For 11 films that contain lanthanum we list here the density of states near the Fermi level and work function, which were obtained from calculations with LDA, carried out in Quantum ESPRESSO 7.5.

| crystal | crystal structure | film | DOS within 0.2 eV of the Fermi level (states/eV per atom) | work function (eV) |
|---|---|---|---|---|
| LaSi(001) | Pnma | 8.9 Å | 0.971 | 3.49 |
| La2NiSi3(11-20) | P-6m2 | 6.0 Å | 0.941 | 3.67 |
| LaAlGe(110) | I4_1md | 6.0 Å | 0.397 | 3.69 |
| LaSe(110) | rock salt | 8.5 Å | 0.637 | 2.80 |
| LaPd2As2(100) | I4/mmm | 12.7 Å | 0.388 | 4.09 |
| La3Sc(0001) | P6_3/mmc | 8.5 Å | 2.054 | 3.40 |
| LaNiBN(100) | P4/nmm | 5.6 Å | 0.529 | 3.21 |
| Ba3La2Si10(11-20) | – | 10 Å, La at the surface | 0.457 | 4.08 |
| SrLaCuO4(100) | I4mm | 7.6 Å | 0.255 | 4.08 |
| NaLa2Tl3(110) | – | 8 Å, La at the surface | 0.667 | 3.47 |
| SrLaGe4(11-20) | P6/mmm | 8.7 Å | 0.505 | 3.72 |

The densities of states near the Fermi level range from 0.255 states/eV per atom for SrLaCuO4(100) up to 2.054 states/eV per atom for La3Sc(0001). The work function and the density of states near the Fermi level tend to run in opposite directions: where the work function is larger, the density of states near the Fermi level is mostly lower. The tendency does not hold everywhere. Compared with LaSe(110), LaSi(001) has the larger work function (3.49 eV against 2.80 eV) but a density of states near the Fermi level that is higher, 0.971 states/eV per atom against 0.637 states/eV per atom.